For each of 10 crystals that contain silicon, the table gives the volume per atom, elastic constant C44 and Poisson's ratio as calculated with MACE-MPA-0 in MACE 0.3.16.

| crystal | structure | volume per atom (Å³) | C44 (GPa) | Poisson's ratio |
|---|---|---|---|---|
| Hf2MoSi6 | I4/mmm | 14.9 | 100.7 | 0.2557 |
| CoWSi2Ge2 | P4/mmm | 13.6 | 84.2 | 0.2785 |
| Fe2Co4SiPb | R-3m | 12.7 | 58.6 | 0.3344 |
| Mn3Si | Pm-3n | 11.1 | 90.2 | 0.2290 |
| YNbSiGeO8 | I-4m2 | 12.0 | 76.5 | 0.3292 |
| MgSiSeC | R3m | 18.8 | 5.5 | 0.3730 |
| Ni2RuSi6 | P-3m1 | 14.0 | 36.8 | 0.4073 |
| Ti3Ir3Si2Ge | P-62m | 14.9 | 96.5 | 0.3296 |
| V2CoNiSi2 | P-4m2 | 13.7 | 79.9 | 0.3307 |
| LaCrSi | P4/nmm | 21.0 | 6.0 | 0.3635 |

In this set, Hf2MoSi6 has the highest elastic constant C44 and MgSiSeC the lowest elastic constant C44, with values of 100.7 GPa and 5.5 GPa. Crystals with a higher Poisson's ratio mostly have a lower elastic constant C44. An exception to this is Ti3Ir3Si2Ge. Its Poisson's ratio (0.3296) is higher than that of CoWSi2Ge2 (0.2785), yet its elastic constant C44 (96.5 GPa) is higher than the 84.2 GPa of CoWSi2Ge2. Crystals that contain germanium (3 of them) average 85.7 GPa in elastic constant C44, while the others average 54.0 GPa.